Crystals of space group P4_2/mnm: density of states near the Fermi level and lattice parameter a

We run the unnamed code with PBEsol on 6 crystals of space group P4_2/mnm and report their calculated density of states near the Fermi level and lattice parameter a in the table.

\begin{tabular}{lrr}
\hline
crystal & DOS within 0.2 eV of the Fermi level (states/eV per atom) & a (Å) \\
\hline
VO2 & 0.502 & 4.536 \\
CuO & 1.003 & 5.590 \\
TaO2 & 0.406 & 4.951 \\
NbO2 & 0.496 & 4.922 \\
CuF2 & 0.420 & 4.662 \\
MoO2 & 0.546 & 4.619 \\
\hline
\end{tabular}

In this table, the density of states near the Fermi level and the lattice parameter a show no clear relation. In VO2 0.502 states/eV per atom, NbO2 0.496 states/eV per atom, TaO2 0.406 states/eV per atom, each step down the group lowers the density of states near the Fermi level.